Young's modulus, formation energy, transverse speed of sound and Poisson's ratio of crystals of space group C2/m from calculation

We report the Young's modulus, formation energy, transverse speed of sound and Poisson's ratio of 6 crystals of space group C2/m. Each value was calculated with r2SCAN, as implemented in VASP.

| crystal | Young's modulus (GPa) | formation energy (eV/atom) | transverse speed of sound (km/s) | Poisson's ratio |
|---|---|---|---|---|
| Sc3InN4 | 339.88 | −1.62 | 5.1 | 0.223 |
| TiO2 | 183.16 | −3.37 | 4.3 | 0.347 |
| Y2C3N6 | 122.59 | −1.01 | 3.6 | 0.314 |
| NbAs2 | 235.03 | −0.62 | 3.6 | 0.210 |
| NbW4Mo | 364.56 | −0.06 | 3.0 | 0.292 |
| Pb2SeS | 76.97 | −0.67 | 2.0 | 0.264 |

NbW4Mo has the highest formation energy in the table, and TiO2 has the lowest formation energy. The transverse speed of sound mostly decreases as the formation energy increases. The trend does not hold for Sc3InN4 and TiO2. Although the formation energy of Sc3InN4 is higher (−1.62 eV/atom compared with −3.37 eV/atom), its transverse speed of sound is higher, at 5.1 km/s against 4.3 km/s.